Table of transverse speed of sound and Young's modulus for crystals that contain titanium

The table below lists the transverse speed of sound and Young's modulus of 7 crystals that contain titanium, all calculated with PBEsol in the unnamed plane-wave code.

```
crystal,structure,transverse speed of sound (km/s),Young's modulus (GPa)
TiIn3C3,P6_3/mmc,2.34,99.53
Ti2SnPbO6,I4mm,2.46,101.59
ThZrTiO6,Cm,3.06,157.12
Ti3TaSi4,Pmm2,3.89,232.80
Ti3NbSi4,Pmm2,4.26,222.90
TiTaSi4,F222,4.41,313.42
TiNb2CN2,Amm2,4.84,424.36
```

A higher transverse speed of sound usually goes together with a higher Young's modulus in this table. The comparison of Ti3NbSi4 with Ti3TaSi4 runs against this pattern. Although Ti3NbSi4 has a higher transverse speed of sound (4.26 km/s versus 3.89 km/s), its Young's modulus of 222.90 GPa is lower than that of Ti3TaSi4 (232.80 GPa).